Calculated volume per atom and maximum zone-centre phonon frequency without LO shift of crystals that contain selenium

We calculated the volume per atom and maximum zone-centre phonon frequency without LO shift of 8 crystals that contain selenium with AM05 in SIESTA 5.4.2. The table collects the results. The mean atomic mass is not computed but derived from the chemical formula.

```
crystal             volume per atom (Å³)  mean atomic mass (u)  max. phonon at Γ, no LO shift (cm⁻¹)
Hg2TeSe (P3m1)                    33.098                 151.9                                 161.9
Pb2SeS (P-4m2)                    37.687                 131.4                                 201.9
Cd2TeSe (R3m)                     31.713                 107.8                                 180.3
MgPbSeS (R3m)                     23.498                  85.6                                 232.8
NiSe (zinc blende)                18.572                  68.8                                 263.5
Mg2Zn3Se5 (R3m)                   24.805                  64.0                                 327.9
Mg3ZnSe4 (P-43m)                  25.742                  56.8                                 319.1
K6SeC (R-3m)                      41.611                  40.7                                 287.5
```

A higher mean atomic mass mostly goes with a lower maximum zone-centre phonon frequency without LO shift. Mg2Zn3Se5 runs against this tendency: its mean atomic mass is higher than that of K6SeC (64.0 u vs. 40.7 u), but its maximum zone-centre phonon frequency without LO shift is higher (327.9 cm⁻¹ vs. 287.5 cm⁻¹). The mean maximum zone-centre phonon frequency without LO shift is 293.3 cm⁻¹ for the 3 crystals that contain magnesium and 219.0 cm⁻¹ for the others.